**Density and lattice parameter a of crystals of space group Fmm2 that contain nitrogen**

Here we give the density and lattice parameter a for 9 crystals of space group Fmm2 that contain nitrogen. These are calculated values, obtained with PBEsol in Quantum ESPRESSO 7.5. The mean atomic mass is not a calculated result. It follows directly from the chemical formula.

| crystal | mean atomic mass (u) | density (g/cm³) | a (Å) |
|---|---|---|---|
| Y2Sc4GaInN8 | 41 | 5.6 | 6.497 |
| Rb2Ti2Cu2PN3 | 47 | 4.3 | 7.313 |
| Rb2Ti2Cu2P3N | 50 | 3.7 | 7.646 |
| TaNb7N8 | 59 | 9.2 | 5.865 |
| WMo3N4 | 66 | 11.0 | 5.671 |
| Hf4TaNb2VN8 | 78 | 12.1 | 6.030 |
| Ta4C3N | 97 | 14.5 | 5.711 |
| TaW7N8 | 99 | 16.2 | 5.708 |
| W8SiCN6 | 100 | 15.4 | 5.811 |

Where the density is higher, the lattice parameter a is usually smaller. The rule does not hold for every pair. Although W8SiCN6 has the higher density (15.4 g/cm³, compared with 11.0 g/cm³ for WMo3N4), its lattice parameter a of 5.811 Å is larger than the 5.671 Å of WMo3N4. Of all the crystals in the table, Rb2Ti2Cu2P3N has the largest lattice parameter a (7.646 Å) and WMo3N4 has the smallest lattice parameter a (5.671 Å).